The following table reports calculated values of the bulk moduli for 9 crystals of two elements, obtained at the PBEsol level in the unnamed code. Mean atomic masses are included for reference and follow from the formulas rather than from any calculation.

\begin{tabular}{lrrr}
\hline
crystal & structure & mean atomic mass (u) & bulk modulus (GPa) \\
\hline
K2Te & antifluorite & 68.6 & 14 \\
CoO & P6\_3mc & 37.5 & 124 \\
NiGe & Pnma & 65.7 & 154 \\
CrGe & P2\_13 & 62.3 & 174 \\
HfRh3 & Pm-3m & 121.8 & 246 \\
AlPt3 & Pm-3m & 153.1 & 253 \\
VPt3 & R-3m & 159.0 & 269 \\
WCo3 & P6\_3/mmc & 90.2 & 307 \\
VN & P6\_3/mmc & 32.5 & 347 \\
\hline
\end{tabular}

Knowing the bulk modulus of a crystal in this set says little about its mean atomic mass, since the two vary without any evident pattern. Of the crystals in the table, VN has the highest bulk modulus, at 347 GPa, while K2Te has the lowest, at 14 GPa.